This table gives band gaps for 15 crystals that contain sulfur. The values are not measured. They were calculated with PBEsol+D3, using PySCF. Before these calculations, the structures had been relaxed with PBEsol, which is a different method. The mean atomic mass follows from the chemical formula alone, so it is not a calculated result. A band gap from PBEsol+D3 is usually smaller than the measured band gap of the same crystal. Whether each of these crystals can be made is not something this kind of calculation can tell. Some of them exist only on paper.

| crystal | band gap (eV) | mean atomic mass (u) |
|---|---|---|
| Li4SeS (P4/mmm) | 3.256 | 23.13 |
| Li8Se3S (Pm-3m) | 3.256 | 27.04 |
| Na4SeS (P4/mmm) | 2.074 | 33.83 |
| KSbS2 (C2/c) | 1.288 | 56.24 |
| Zn3SeS2 (P3m1) | 1.292 | 56.54 |
| KAgSb2S4 (C2) | 0.560 | 64.84 |
| Zn4TeSe2S (P3m1) | 0.268 | 72.39 |
| Zn3TeSeS (P3m1) | 0.284 | 72.46 |
| Cd5TeSe2S2 (I-4m2) | 0.369 | 91.17 |
| Cd2TeS (P3m1) | 0.000 | 96.12 |
| Cd8Te4SeS3 (P3m1) | 0.000 | 99.05 |
| Cd4Te2SeS (I-42m) | 0.391 | 101.98 |
| Cd4Te2SeS (Pmm2) | 0.368 | 101.98 |
| Cd4Te2SeS (Amm2) | 0.347 | 101.98 |
| BiSbTe2S (Pm) | 0.207 | 123.60 |

The 9 crystals that contain tellurium have a mean band gap of 0.248 eV. The mean for the other crystals is 1.954 eV. When the crystals are compared by band gap, those with a larger band gap mostly have a lower mean atomic mass.

Cd4Te2SeS (I-42m) and Zn4TeSe2S do not follow this tendency. Cd4Te2SeS (I-42m) has the larger band gap (0.391 eV against 0.268 eV), but its mean atomic mass is higher (101.98 u against 72.39 u). The tendency also fails for Cd4Te2SeS (Pmm2) and Cd2TeS. Cd4Te2SeS (Pmm2) has the larger band gap of the two (0.368 eV and 0.000 eV), yet the mean atomic mass of Cd4Te2SeS (Pmm2), 101.98 u, is higher than the 96.12 u of Cd2TeS.